For 9 crystals that contain copper, the table gives formation energy and maximum zone-centre phonon frequency without LO shift. The values come from PET-MAD-S 1.6 calculations that I run in UPET. No calculation goes into the mean atomic mass. The formula fixes it.

```
crystal	structure	formation energy (eV/atom)	mean atomic mass (u)	max. phonon at Γ, no LO shift (cm⁻¹)
Cu2HN	R3m	0.5504	35.5	2978.95
NaHfCuN2	P-4m2	-0.6992	58.6	529.92
Cu6SeS5	P3m1	-0.2816	51.7	435.16
Al4CuMo	I4/mmm	-0.1418	44.6	379.59
Cu6TeSeS4	P3m1	-0.2427	59.7	344.41
CaZn2Cu3	Cmmm	-0.2248	60.2	241.39
Cs2CuBiCl6	P4/mmm	-1.4813	75.1	232.05
NbCu	I4_1/amd	0.2536	78.2	217.70
ZrCuPb2	P4/nmm	-0.0973	142.3	158.87
```

I see a tendency for the mean atomic mass to be lower in crystals whose maximum zone-centre phonon frequency without LO shift is higher. Compare NaHfCuN2 with Al4CuMo. The maximum zone-centre phonon frequency without LO shift is 529.92 cm⁻¹ for NaHfCuN2 and 379.59 cm⁻¹ for Al4CuMo. The mean atomic mass is 58.6 u and 44.6 u. So NaHfCuN2 has the higher maximum zone-centre phonon frequency without LO shift and yet the higher mean atomic mass. Cu2HN has the highest maximum zone-centre phonon frequency without LO shift in the table, 2978.95 cm⁻¹, and ZrCuPb2 the lowest, 158.87 cm⁻¹.